**Computed Poisson's ratio and maximum zone-centre phonon frequency without LO shift of crystals of space group P2_1**

The following 12 crystals of space group P2_1 were calculated with PET-OMAD-S in UPET, and the table reports their Poisson's ratio and maximum zone-centre phonon frequency without LO shift. The mean atomic mass given in the table is derived from the composition alone.

| crystal | mean atomic mass (u) | Poisson's ratio | max. phonon at Γ, no LO shift (cm⁻¹) |
|---|---|---|---|
| WMoO6 | 47 | 0.2120 | 1003 |
| ZnH4SN2 | 16 | 0.2504 | 3322 |
| ZnH4SeN2 | 22 | 0.2607 | 3308 |
| Mg2SiGeN4 | 26 | 0.2620 | 885 |
| WMoGe2 | 106 | 0.2765 | 303 |
| GaRu2P | 76 | 0.2922 | 442 |
| Ru2SiGe | 76 | 0.3016 | 418 |
| Ca2YInTe5 | 102 | 0.3057 | 212 |
| HfWO4 | 71 | 0.3109 | 741 |
| Re2SiGe | 118 | 0.3187 | 440 |
| HfSnS4 | 71 | 0.3211 | 376 |
| IrMoGe2 | 108 | 0.3228 | 295 |

Of all entries, ZnH4SN2 shows the highest maximum zone-centre phonon frequency without LO shift (3322 cm⁻¹). At the other end stands Ca2YInTe5, with 212 cm⁻¹. A higher mean atomic mass usually goes with a lower maximum zone-centre phonon frequency without LO shift in this table. Re2SiGe and Ca2YInTe5 run counter to this tendency. Re2SiGe has the higher mean atomic mass of the two, 118 u against 102 u, but a higher maximum zone-centre phonon frequency without LO shift, 440 cm⁻¹ against 212 cm⁻¹. Another exception concerns GaRu2P and HfSnS4. Although the mean atomic mass of GaRu2P (76 u) is higher than that of HfSnS4 (71 u), the maximum zone-centre phonon frequency without LO shift of GaRu2P (442 cm⁻¹) is higher than that of HfSnS4 (376 cm⁻¹). Of the crystals in the table, 3 contain nitrogen. Their mean maximum zone-centre phonon frequency without LO shift is 2505 cm⁻¹, while that of the rest is 470 cm⁻¹.